Table of effective hole mass and band gap: crystals that contain tin

Calculated with PBE in VASP: effective hole mass and band gap of 13 crystals that contain tin. Geometries were taken from PBEsol relaxations done before these calculations. The formula alone gives the mean atomic mass. It is not an output of the calculations.

```
crystal     structure  mean atomic mass (u)  hole mass (mₑ)  band gap (eV)
Zr2HfSnSe8        I-4                 92.62             0.4           0.42
HfSnPb2O6        Pmm2                 80.76             0.7           2.43
ZrSnPb2O6        I4mm                 72.03             0.7           2.40
TiSnPb2O6      P4/mmm                 67.70             0.5           1.83
TiSnPb2O6         R3m                 67.70             0.8           2.57
ZrHfSn2O6         R3m                 60.31             0.9           2.75
Si7Sn3           Imm2                 55.27             0.2           0.31
Li2CdSnS4      Pmn2_1                 46.66             0.8           2.06
SiSn3O8            C2                 42.68             2.3           1.35
HfSi2SnO8        Pmmm                 40.11             1.5           1.99
Ti2MnSnO6          R3                 36.54             1.7           1.17
Si2GeSnO8          Pm                 31.29             1.4           2.37
Mg6SnO7          R-3m                 26.90             1.4           0.49
```

The effective hole mass ranges from 0.2 mₑ for Si7Sn3 to 2.3 mₑ for SiSn3O8. As a rule, where the effective hole mass is larger, the mean atomic mass is lower. Against the trend, HfSnPb2O6 has a larger effective hole mass than Si7Sn3, 0.7 mₑ against 0.2 mₑ, and a mean atomic mass that is higher, 80.76 u against 55.27 u. Likewise, SiSn3O8 does not follow the rule when set against Mg6SnO7. Its effective hole mass is larger (2.3 mₑ against 1.4 mₑ), but its mean atomic mass is higher (42.68 u against 26.90 u). Split the table into the 10 crystals that contain oxygen and the rest. The mean effective hole mass is 1.2 mₑ in the first group and 0.5 mₑ in the second. Band gaps from PBE are usually smaller than measured ones.